**Calculated gap between filled and empty levels and defect formation energy of point defects in crystals that contain zinc**

For 19 point defects in crystals that contain zinc, the gap between filled and empty levels and defect formation energy were calculated with PBE. The program used was GPAW. The table below shows the results.

```
crystal,crystal structure,defect,gap between filled and empty levels (eV),defect formation energy (eV)
Zn3Be2Te3Se2,R3m,"Be vacancy (next to 1 Se and 3 Te), cell of 29 atoms",0.000,2.3
Zn4TeSeS2,Pm,"S-on-Se antisite, cell of 32 atoms",0.811,-0.1
Cu2ZnSnS4,I-4,"Cu vacancy (site 1 of 2), cell of 31 atoms",0.000,0.8
Mg2Zn3S5,R3m,"S vacancy (site 1 of 5), cell of 29 atoms",1.857,3.8
Mg2ZnO3,P-3m1,"Mg-on-Zn antisite, cell of 24 atoms",3.138,-2.8
Mg3Zn4O7,R3m,"O vacancy (site 4 of 7), cell of 41 atoms",0.748,5.2
Mg5Zn2O7,C2/m,"H interstitial, cell of 29 atoms",0.000,3.0
ZnCd5Se5S,Pm,"Cd vacancy (site 5 of 5), cell of 23 atoms",0.000,3.3
ZnS,wurtzite,"S vacancy, −1% biaxial strain in the (0001) plane, cell of 35 atoms",2.075,1.8
Zn2CdS3,P3m1,"S vacancy (site 4 of 6), cell of 35 atoms",1.558,2.1
ZnGeP2,I-42d,"Ge-on-P antisite, cell of 32 atoms",0.000,1.3
Mg2Zn2CdO5,R3m,"H interstitial, cell of 31 atoms",0.000,0.2
Mg3ZnF8,Pmmm,"F vacancy (site 2 of 4), cell of 35 atoms",0.310,5.5
MgZnSeS,P3m1,"S vacancy, cell of 35 atoms",1.547,3.7
ZnGeCl6,–,"Ge-on-Zn antisite, sheet, cell of 32 atoms",1.588,1.1
Zn5TeSeS3,R3m,"Se-on-S antisite (site 3 of 3), cell of 30 atoms",0.279,0.2
Zn2SiGeN4,Pc,"Si-on-Ge antisite, cell of 32 atoms",2.626,-2.2
ZnAl2O4,spinel,"Al-on-Zn antisite, cell of 28 atoms",0.000,-0.2
Ba2ZnHgO4,P4/mmm,"O vacancy (6-fold site), +2% biaxial strain in the (001) plane, cell of 31 atoms",0.000,3.2
```

The F vacancy in Mg3ZnF8 has the highest defect formation energy, 5.5 eV. The Mg-on-Zn antisite in Mg2ZnO3 has the lowest, −2.8 eV. For these crystals, the gap between filled and empty levels and the defect formation energy are not related in any obvious way.